Minimum direct gap and volume per atom in a set of crystals of space group C2/m that contain oxygen

The table below lists the minimum direct gap and volume per atom of 12 crystals of space group C2/m that contain oxygen, as calculated with LDA in the unnamed plane-wave code.

```
crystal	minimum direct gap (eV)	volume per atom (Å³)
Sr2HfSnO6	4.391	13.0
Ca2HfSnO6	4.160	12.3
LaYO3	3.916	14.1
Li2TaNbO6	3.723	11.4
Li2TaSbO6	3.431	11.4
HfSiGe2O8	2.536	9.5
Ga2O3	2.517	10.2
MgZn3O4	1.903	9.3
Li2TaVO6	1.670	10.6
Zn3SnO4	1.438	11.4
Ga3InCu4O8	0.974	11.2
Zn3CdO4	0.511	10.1
```

As the volume per atom increases, the minimum direct gap mostly increases too. Compare Zn3SnO4 with HfSiGe2O8. The volume per atom is larger for Zn3SnO4 (11.4 Å³, against 9.5 Å³), while the minimum direct gap of Zn3SnO4 is smaller (1.438 eV, against 2.536 eV). The 3 crystals that contain zinc have a mean minimum direct gap of 1.284 eV, while the others have one of 3.035 eV.